## Computed mean nearest-neighbour distance, maximum zone-centre phonon frequency without LO shift and minimum direct gap of selected crystals that contain arsenic

The following values of the mean nearest-neighbour distance, maximum zone-centre phonon frequency without LO shift and minimum direct gap refer to 11 crystals that contain arsenic and were obtained from PBE calculations performed with VASP. Such calculations leave open whether all of these crystals are accessible in practice. Some of them exist only as theoretical structures.

| crystal | mean nearest-neighbour distance (Å) | max. phonon at Γ, no LO shift (cm⁻¹) | minimum direct gap (eV) |
|---|---|---|---|
| CsCd4As3 (P4/mmm) | 2.91 | 175 | 0.22 |
| AlAuAsI (R3m) | 2.51 | 348 | 0.88 |
| Al3Ga2InAs6 (P31m) | 2.50 | 339 | 0.63 |
| Al4GaAs5 (R3m) | 2.48 | 372 | 1.12 |
| Al4SbAsP2 (Amm2) | 2.45 | 401 | 0.64 |
| LiGaAsCl (I2_12_12_1) | 2.41 | 316 | 1.19 |
| Al2AsP (Pm) | 2.41 | 420 | 1.41 |
| RbCa4AsO3 (P-6m2) | 2.40 | 480 | 1.74 |
| GaBAs2 (P-4m2) | 2.24 | 593 | 0.63 |
| In2B2SbAs2P (C2) | 2.22 | 624 | 0.22 |
| BaNbAsO6 (P312) | 1.99 | 708 | 2.03 |

At the upper end of the mean nearest-neighbour distance values stands CsCd4As3, with 2.91 Å. At the lower end stands BaNbAsO6, with 1.99 Å. A tendency can be seen for the mean nearest-neighbour distance to be smaller in those crystals whose maximum zone-centre phonon frequency without LO shift is higher. Al4GaAs5 and LiGaAsCl illustrate that the relation is not strict: Al4GaAs5 has the higher maximum zone-centre phonon frequency without LO shift of the two (372 cm⁻¹ against 316 cm⁻¹), yet the larger mean nearest-neighbour distance (2.48 Å against 2.41 Å).